The minimum direct gap, electron affinity and surface energy of films with (110) faces

Using PBE calculations run in GPAW, the minimum direct gap, electron affinity and surface energy were determined for 9 films with (110) faces. The results are shown below.

```
crystal	crystal structure	film	minimum direct gap (eV)	electron affinity (eV)	surface energy (J/m²)
ZnSe(110)	zinc blende	6.1 Å	1.92	3.8	0.3
KBH4(110)	F-43m	7.1 Å	5.02	1.3	0.2
MgHfN2(110)	I-42d	6.9 Å	1.15	2.7	1.7
InAlN2(110)	I-42d	8.4 Å	0.93	4.4	1.7
SrC2(110)	I4/mmm	5.8 Å	2.64	2.6	0.3
SrS(110)	rock salt	16.9 Å	2.20	2.0	0.8
ZrHfO4(110)	I4_1/a	3.6 Å	3.77	2.5	0.8
K2BrCl(110)	P4/mmm	13.1 Å	4.59	1.5	0.1
ZnS(110)	zinc blende	9.6 Å	2.33	3.7	0.4
```

On the whole, the surface energy runs against the minimum direct gap, with crystals of larger minimum direct gap mostly showing a lower surface energy. Comparing ZrHfO4(110) with ZnSe(110) shows a departure from the tendency: ZrHfO4(110) has the larger minimum direct gap (3.77 eV versus 1.92 eV) but the higher surface energy (0.8 J/m² versus 0.3 J/m²).